The table below gives the transverse speed of sound, formation energy and longitudinal speed of sound of 12 crystals that contain iridium. All values were obtained from PET-OMAD-S calculations carried out in UPET.

| crystal | structure | transverse speed of sound (km/s) | formation energy (eV/atom) | longitudinal speed of sound (km/s) |
|---|---|---|---|---|
| NbIr6Mo | P-6m2 | 3.038 | -0.4870 | 5.5 |
| NbIr3 | Cu3Au type | 3.174 | -0.6049 | 5.4 |
| Al3Ir | Pmm2 | 2.718 | -0.4508 | 5.4 |
| Al8Cu3Ir | C222 | 2.215 | -0.2953 | 5.2 |
| AgIrRu2 | Pmmm | 2.853 | 0.3706 | 5.2 |
| Nb6IrSn | Pm-3 | 2.616 | -0.2882 | 5.1 |
| PdIr | P4/mmm | 2.695 | 0.1741 | 5.1 |
| CuIr | R-3m | 2.600 | 0.0776 | 5.0 |
| NbIr | P4/mmm | 2.468 | -0.5173 | 5.0 |
| Ag3Ir3W4Mo2 | Pm | 2.538 | 0.2127 | 5.0 |
| AgPtIr3 | R3m | 2.483 | 0.1534 | 4.7 |
| Cu3Ir | Cu3Au type | 2.216 | 0.1252 | 4.6 |

A higher transverse speed of sound is, on the whole, accompanied by a higher longitudinal speed of sound. CuIr and Al8Cu3Ir depart from this pattern: with 2.600 km/s against 2.215 km/s, CuIr has the higher transverse speed of sound, yet its longitudinal speed of sound of 5.0 km/s is lower than the 5.2 km/s found for Al8Cu3Ir. The mean transverse speed of sound is 2.344 km/s for the 3 crystals that contain copper and 2.731 km/s for those that do not.